**Crystals of space group P6_3/mmc, volume per atom and density**

For 17 crystals of space group P6_3/mmc, the table gives the volume per atom and density as calculated with PBEsol in VASP 6.6.1. The mean atomic mass requires no calculation beyond the formula.

| crystal | mean atomic mass (u) | volume per atom (Å³) | density (g/cm³) |
|---|---|---|---|
| SnO2 | 50.2 | 28.8 | 2.9 |
| SrLiSn | 71.1 | 27.3 | 4.3 |
| ScAlSe3 | 61.8 | 23.3 | 4.4 |
| Al5Co2 | 36.1 | 13.5 | 4.5 |
| KPbAs | 107.1 | 33.8 | 5.3 |
| AgF | 63.4 | 17.5 | 6.0 |
| AlInO2 | 43.4 | 11.7 | 6.1 |
| MgSn3 | 95.1 | 24.9 | 6.3 |
| InC | 63.4 | 16.0 | 6.6 |
| Nb4AlC3 | 54.3 | 12.7 | 7.1 |
| In2CuSn3 | 108.2 | 24.8 | 7.2 |
| In3Co | 100.8 | 23.0 | 7.3 |
| Ag2S | 82.6 | 16.9 | 8.1 |
| MgAg3 | 87.0 | 17.0 | 8.5 |
| CoNiGe | 63.4 | 11.3 | 9.3 |
| Rh5B4 | 62.0 | 10.6 | 9.7 |
| Re2N | 128.8 | 11.3 | 18.9 |

A larger volume per atom generally goes with a lower density. An exception: In2CuSn3, with a larger volume per atom than Al5Co2 (24.8 Å³ against 13.5 Å³), has a density of 7.2 g/cm³, which is higher than the 4.5 g/cm³ of Al5Co2. Why is In2CuSn3 denser than Al5Co2 despite its larger volume per atom? Its mean atomic mass is 108.2 u, that of Al5Co2 is 36.1 u. As density is the ratio of mean atomic mass to volume per atom, the heavier atoms of In2CuSn3 explain the result. In the table, KPbAs has the largest volume per atom, at 33.8 Å³, and Rh5B4 has the smallest volume per atom, at 10.6 Å³. Mean volume per atom: 26.4 Å³ for the 4 crystals that contain tin, 16.8 Å³ for the rest.